## Calculated density, reflectance at 589 nm and lattice parameter c of crystals of space group P-31m

For 7 crystals of space group P-31m, the density, reflectance at 589 nm and lattice parameter c were calculated with r2SCAN using VASP 6.6.1, and the results are given in the following table.

| crystal | density (g/cm³) | reflectance at 589 nm (%) | c (Å) |
|---|---|---|---|
| Mo2Si | 6.9 | 55 | 5.3181 |
| W2Si | 12.4 | 50 | 5.3922 |
| SrBi2O6 | 6.9 | 16 | 5.3673 |
| MgW2O6 | 8.1 | 9 | 4.6637 |
| CaW2O6 | 7.1 | 7 | 5.1994 |
| SrW2O6 | 7.1 | 6 | 5.1500 |
| BaW2O6 | 7.1 | 5 | 5.4849 |

The reflectance at 589 nm ranged from 5 % for BaW2O6 to 55 % for Mo2Si. Across these crystals, the reflectance at 589 nm varied without any evident pattern with respect to the density. The series MgW2O6 9 %, CaW2O6 7 %, SrW2O6 6 %, BaW2O6 5 % differed only in one element, taken from successive rows of the same group, and showed a drop in reflectance at 589 nm at each step.